Table of elastic constant C13, minimum direct gap and transverse speed of sound: crystals of three elements

I computed the elastic constant C13, minimum direct gap and transverse speed of sound for 12 crystals of three elements with PBEsol, using Quantum ESPRESSO, and collect the results in the following table.

| crystal | structure | C13 (GPa) | minimum direct gap (eV) | transverse speed of sound (km/s) |
|---|---|---|---|---|
| Si3GeO8 | R-3 | 209 | 2.93 | 6.2 |
| Al2GaN3 | I-4m2 | 156 | 3.13 | 5.2 |
| YVO4 | I4_1/amd | 87 | 2.90 | 3.4 |
| AlGa2P3 | I-4m2 | 62 | 1.67 | 3.8 |
| CuSbS2 | P3m1 | 59 | 0.41 | 2.4 |
| ZnBeSe2 | P3m1 | 37 | 2.20 | 2.7 |
| YVSe4 | I4_1/amd | 34 | 0.38 | 1.8 |
| SrCa2P2 | P-3m1 | 31 | 1.84 | 2.9 |
| ZnCdTe2 | P3m1 | 29 | 0.70 | 1.7 |
| NaSbN2 | R-3m | 28 | 1.92 | 3.6 |
| SrHCl | P6_3/mmc | 24 | 3.43 | 2.7 |
| InPO4 | P3_121 | 10 | 3.23 | 1.6 |

I find the highest transverse speed of sound for Si3GeO8 (6.2 km/s) and the lowest for InPO4 (1.6 km/s). In most cases, the crystal with the higher transverse speed of sound also has the higher elastic constant C13. I note an exception in NaSbN2 and CuSbS2: NaSbN2 has the higher transverse speed of sound (3.6 km/s, against 2.4 km/s for CuSbS2), while its elastic constant C13 of 28 GPa is lower than the 59 GPa of CuSbS2.